# Band gap and effective electron mass across crystals of 5 elements

The numbers below are calculated, not measured. They give band gap and effective electron mass for 9 crystals of 5 elements, from r2SCAN runs in the unnamed code. The structures were relaxed first, with PBE. These calculations used them as they were. The mean atomic mass column comes straight from the formula, not from the calculations.

| crystal | mean atomic mass (u) | band gap (eV) | electron mass (mₑ) |
|---|---|---|---|
| Mg3ZnCd2Hg2Se8 (Cm) | 87.25 | 1.2 | 0.1 |
| MgZnSi2P3N (P1) | 31.60 | 1.8 | 0.3 |
| MgZnCdHgSe4 (Aem2) | 89.82 | 1.1 | 0.1 |
| Na4SiGeSO5 (Cm) | 25.39 | 3.3 | 0.5 |
| ScAl2InCd2O8 (Pm) | 40.47 | 2.0 | 0.3 |
| YScAlInN4 (Cm) | 41.46 | 2.0 | 0.3 |
| NaLaTi4Pb2O12 (P-42m) | 47.99 | 2.1 | 0.7 |
| Mg4Ti2SiGeO12 (R3) | 24.28 | 3.7 | 1.7 |
| LaLuSc2Al4O12 (C2/m) | 35.19 | 4.2 | 1.3 |

Of these crystals, 5 contain oxygen. Their mean effective electron mass is 0.9 mₑ, against 0.2 mₑ for the rest. Crystals with a larger band gap mostly have a larger effective electron mass as well. It's a tendency, not a rule. Na4SiGeSO5 and NaLaTi4Pb2O12 go against this. Na4SiGeSO5 has the larger band gap of the two (3.3 eV against 2.1 eV), but its effective electron mass is smaller: 0.5 mₑ against 0.7 mₑ.